The following 18 crystals that contain carbon are shown with densities of states near the Fermi level. The calculations used r2SCAN and were run in VASP 6.6.1. The crystal structures used here were relaxed beforehand with PBE. The mean atomic mass is fixed by the formula. It is not an output of the calculations.

```
crystal             DOS within 0.2 eV of the Fermi level (states/eV per atom)  mean atomic mass (u)
HfCrCN (P4/mmm)                                                          0.23                 64.13
GeSnPbC (P3m1)                                                           0.53                102.64
NbWCN (Pmm2)                                                             0.11                 75.69
MgTaOs2C4 (P4mm)                                                         0.28                 79.22
TiMo2Si2C5 (R3m)                                                         0.41                 35.60
Cd2Co3Ni3C2 (Pmmm)                                                       0.63                 60.17
LuGa2Ni2C (I4/mmm)                                                       0.44                 73.97
Ti5CN4 (Immm)                                                            0.38                 30.74
Ga2CO (P3m1)                                                             0.11                 41.86
SiSnC (Cm)                                                               0.19                 52.94
HfTi3P3C (R3m)                                                           0.47                 53.38
Mn6GaCdC2 (P4/mmm)                                                       0.56                 53.58
Si5C3 (R3m)                                                              0.19                 22.06
Si2Pb3C3 (P3m1)                                                          0.31                 89.23
W2CO (P-6m2)                                                             0.48                 98.92
ZrRuC (P-62m)                                                            0.47                 68.10
TiTaSiC (R3m)                                                            0.55                 67.23
V8CN (P4/mmm)                                                            1.20                 43.36
```

The density of states near the Fermi level does not follow the mean atomic mass in any clear way.